# A table of crystals of space group I-42d with their lattice parameter a, density and band gap

We calculated the lattice parameter a, density and band gap of 6 crystals of space group I-42d with r2SCAN+SOC in the unnamed plane-wave code, and the table collects the results.

| crystal | a (Å) | density (g/cm³) | band gap (eV) |
|---|---|---|---|
| ScCuTe2 | 6.238 | 4.97 | 1.1 |
| AgInTe2 | 6.519 | 5.82 | 0.4 |
| TlCuSe2 | 5.880 | 6.92 | 0.0 |
| ZnSiP2 | 5.377 | 3.41 | 1.6 |
| AgBSe2 | 5.785 | 6.01 | 2.1 |
| ScCuSe2 | 5.727 | 4.57 | 1.2 |

Comparing any two crystals, the one with the larger band gap usually has the smaller lattice parameter a. For ScCuTe2 and TlCuSe2, the band gap is 1.1 eV and 0.0 eV, and the lattice parameter a is 6.238 Å and 5.880 Å. Here the crystal with the larger band gap has the larger lattice parameter a, against the tendency. Of all entries, AgBSe2 has the largest band gap (2.1 eV) and TlCuSe2 has the smallest (0.0 eV).